Young's modulus and mean nearest-neighbour distance: values for crystals that contain oxygen

Listed here are 7 crystals that contain oxygen with their Young's modulus and mean nearest-neighbour distance. The values were calculated with PBE, using Quantum ESPRESSO 7.5.

| crystal | structure | Young's modulus (GPa) | mean nearest-neighbour distance (Å) |
|---|---|---|---|
| MgHgO2 | P3m1 | 58.3 | 2.053 |
| MgZn2CdO4 | P3m1 | 92.1 | 2.014 |
| TiSiO4 | F-43m | 72.8 | 1.662 |
| MgZnO2 | P4/mmm | 222.3 | 2.144 |
| BaMoO3 | cubic perovskite | 227.8 | 2.201 |
| ZnIn4CdO8 | F-43m | 129.6 | 2.152 |
| La2AlBiO6 | R-3 | 116.5 | 2.087 |

As a rule, though not without exceptions, the crystals whose Young's modulus is higher also have the larger mean nearest-neighbour distance. Compared with MgHgO2, MgZn2CdO4 has the higher Young's modulus (92.1 GPa against 58.3 GPa) and yet the smaller mean nearest-neighbour distance (2.014 Å against 2.053 Å).